**Table of maximum zone-centre phonon frequency without LO shift and bulk modulus for crystals that contain magnesium**

I calculated the maximum zone-centre phonon frequency without LO shift and bulk modulus of 15 crystals that contain magnesium with PET-OMat-S, using UPET 0.3.1, and put the results in the table below.

```
crystal            max. phonon at Γ, no LO shift (cm⁻¹)  bulk modulus (GPa)
MgNiPd2O4 (C2/m)                                 613.48               126.0
MgCoO2 (Pmn2_1)                                  522.90               123.5
MgCo4S6 (R-3)                                    420.87               115.8
MgZn3Cd2O6 (P3m1)                                576.19               108.5
MgRhGe3 (I4mm)                                   240.62                82.4
Mg3Zn3In4N8 (C2)                                 584.51                64.5
Mg3ZnSe4 (R-3m)                                  319.90                59.9
MgTl2C2 (P-3m1)                                  314.75                54.1
MgZn3Se4 (Cm)                                    298.33                52.6
Mg2SeS (P3m1)                                    319.98                49.2
Mg5TeSe2S2 (R3m)                                 374.48                44.4
Mg2CdBi2 (P-3m1)                                 187.01                37.8
Mg6SnAs (Amm2)                                   280.75                37.3
Mg7Te5Se2 (R3m)                                  299.78                36.2
Mg2ZnHgTe4 (Cm)                                  254.58                35.4
```

As a rough trend, the entries with a higher maximum zone-centre phonon frequency without LO shift also have a higher bulk modulus. One case that doesn't fit is Mg5TeSe2S2 compared with MgRhGe3. The maximum zone-centre phonon frequency without LO shift of Mg5TeSe2S2 is 374.48 cm⁻¹ and that of MgRhGe3 is 240.62 cm⁻¹, but the bulk modulus of Mg5TeSe2S2 (44.4 GPa) is lower than the 82.4 GPa of MgRhGe3. Of all the entries, MgNiPd2O4 comes out with the highest maximum zone-centre phonon frequency without LO shift (613.48 cm⁻¹), while the lowest maximum zone-centre phonon frequency without LO shift belongs to Mg2CdBi2 (187.01 cm⁻¹).

I should add that a calculation like this does not show whether all of these crystals can be made, and some exist only on paper.